Computed mean nearest-neighbour distance, estimated Vickers hardness and elastic constant C12 for crystals that contain indium

The entries in the table are the mean nearest-neighbour distance, estimated Vickers hardness and elastic constant C12 of 10 crystals that contain indium, computed with AM05 in SIESTA.

```
crystal             mean nearest-neighbour distance (Å)  estimated Vickers hardness (GPa)  C12 (GPa)
InSb (zinc blende)                                2.844                                 3       31.9
AlGaIn2Sb4 (P-42m)                                2.727                                 4       31.5
InAs (zinc blende)                                2.659                                 4       41.5
InP (wurtzite)                                    2.562                                 5       45.7
InP (zinc blende)                                 2.564                                 5       49.8
AlGaIn2As4 (P-42m)                                2.531                                 5       45.1
AlGaInAs3 (P3m1)                                  2.494                                 5       38.2
GaIn3P4 (P-43m)                                   2.460                                 5       51.4
InN (wurtzite)                                    2.172                                 7       94.8
InN (zinc blende)                                 2.178                                 7      106.1
```

There is a general tendency in the table for the estimated Vickers hardness to be higher when the elastic constant C12 is higher. InSb and AlGaIn2Sb4 go against this trend. InSb has the higher elastic constant C12 of the two (31.9 GPa against 31.5 GPa), yet its estimated Vickers hardness, 3 GPa, is lower than that of AlGaIn2Sb4, 4 GPa. Only one element differs between the members of the series InN (zinc blende) 106.1 GPa, InP (zinc blende) 49.8 GPa, InAs 41.5 GPa, InSb 31.9 GPa, moving down a group, and the elastic constant C12 decreases throughout.